The table below lists the electron affinity, band gap and ionisation energy of 10 sheets that contain tin, all calculated with r2SCAN in VASP 6.6.1. All structures come from an earlier relaxation with r2SCAN+D3(BJ).

```
crystal           form  electron affinity (eV)  band gap (eV)  ionisation energy (eV)
SnH4N2F2      2 layers                    2.15           4.09                    6.24
SnO       single layer                    2.37           3.42                    5.80
Sn3Se4S2  single layer                    5.18           1.24                    6.42
SnSeS     single layer                    5.19           1.29                    6.48
SnPbI6        2 layers                    5.32           1.07                    6.39
GeSn2Se6      2 layers                    5.53           0.59                    6.12
HfSn2S6       2 layers                    5.57           1.36                    6.93
TiSn2S6   single layer                    5.81           0.94                    6.74
SnO2          3 layers                    5.81           2.83                    8.64
ZrSnS4        2 layers                    6.35           0.56                    6.91
```

The largest electron affinity belongs to ZrSnS4 (6.35 eV), the smallest to SnH4N2F2 (2.15 eV). There is a rough trend. A larger electron affinity usually comes with a higher ionisation energy.

Compare GeSn2Se6 and Sn3Se4S2: GeSn2Se6 has an electron affinity of 5.53 eV and Sn3Se4S2 one of 5.18 eV, so GeSn2Se6 has the larger electron affinity. Its ionisation energy is lower, though: 6.12 eV for GeSn2Se6, 6.42 eV for Sn3Se4S2. Averaged over the 5 crystals that contain sulfur, the electron affinity is 5.62 eV. For the rest it is 4.24 eV.